We ran SevenNet-l3i5+D3(BJ) calculations in SevenNet 0.13.0 for 14 crystals of two elements and report their density, volume per atom and formation energy in the following table.

| crystal | density (g/cm³) | volume per atom (Å³) | formation energy (eV/atom) |
|---|---|---|---|
| SiO2 (P6_3/mmc) | 1.94 | 17.17 | -2.78 |
| NaN3 (P4/mmm) | 2.02 | 13.37 | -0.18 |
| SiO2 (Pna2_1) | 2.30 | 14.47 | -2.81 |
| KF (rock salt) | 2.53 | 19.08 | -2.87 |
| SiC (zinc blende) | 3.24 | 10.27 | -0.32 |
| CaF2 (Pnma) | 3.45 | 12.51 | -4.01 |
| GaS (P6_3mc) | 3.95 | 21.39 | -0.73 |
| Al2O3 (Pbcn) | 4.03 | 8.40 | -3.02 |
| YI3 (R-3) | 4.81 | 40.55 | -1.74 |
| Sb2S3 (Pnma) | 4.83 | 23.38 | -0.39 |
| Sb2S3 (R-3m) | 4.90 | 23.04 | -0.36 |
| Cu2O (Pn-3m) | 6.30 | 12.57 | -0.33 |
| RuSe2 (Pnnm) | 7.91 | 18.12 | -0.44 |
| CoGe (P2_13) | 9.07 | 12.04 | -0.33 |

In this table, the volume per atom and the density show no clear relation. In this workflow the density is computed as mean atomic mass over volume per atom. For masses in u and volumes in Å³, the factor 1.6605 converts the result to g/cm³. YI3 has the largest volume per atom in the table, 40.55 Å³, and Al2O3 the smallest, 8.40 Å³.